### Calculated density and volume per atom of crystals that contain magnesium

For 9 crystals that contain magnesium, the table gives the density and volume per atom as calculated with BLYP+D3(BJ). The calculations were run in VASP. Unlike the other columns, the mean atomic mass needs no calculation, since it is fixed by the formula alone.

```
crystal,structure,density (g/cm³),mean atomic mass (u),volume per atom (Å³)
MgTe,wurtzite,3.9,76.0,32.18
Mg3Sb2,P-3m1,4.3,63.3,24.67
MgSe,rock salt,4.4,51.6,19.53
SrMg3,Cu3Au type,2.4,40.1,27.67
Mg2ZnP2,P3m1,3.4,35.2,17.40
MgZn2O3,P-3m1,5.8,33.8,9.71
MgS,rock salt,2.8,28.2,16.77
MgSi,P4/mmm,2.7,26.2,16.30
MgB,CsCl type,2.6,17.6,11.23
```

Of the crystals in the table, MgTe has the largest volume per atom, at 32.18 Å³, and MgZn2O3 has the smallest, at 9.71 Å³. Across most of the table, the crystals with a larger volume per atom are also the ones with a higher mean atomic mass. One exception is MgSi compared with MgZn2O3: its volume per atom is larger, 16.30 Å³ against 9.71 Å³, but its mean atomic mass of 26.2 u is lower than the 33.8 u of MgZn2O3.